Net spin moment per atom and density of states near the Fermi level, calculated with revPBE in SIESTA, for 9 crystals that contain titanium. Values are below. Relaxation was done separately, with PBE. Some of these crystals exist only on paper. Whether all of them can be made is not shown by these calculations.

| crystal | structure | net moment per atom (μB) | DOS within 0.2 eV of the Fermi level (states/eV per atom) |
|---|---|---|---|
| Sr2TiRuO6 | I4/m | 0.2 | 0.3 |
| La2TiFeO6 | P4/mmm | 0.3 | 0.3 |
| TiVO4 | Cmmm | 0.2 | 0.5 |
| TiNbO4 | Imm2 | 0.1 | 0.6 |
| TiNbO4 | I-4m2 | 0.1 | 0.6 |
| TiRuO4 | Cmmm | 0.2 | 0.6 |
| TiTaO4 | I-4m2 | 0.1 | 0.7 |
| CsTiBr3 | P6_3/mmc | 0.3 | 0.8 |
| Ti2FeSnC | P4/mmm | 0.4 | 1.0 |

In this table, density of states near the Fermi level does not track net spin moment per atom in any visible way.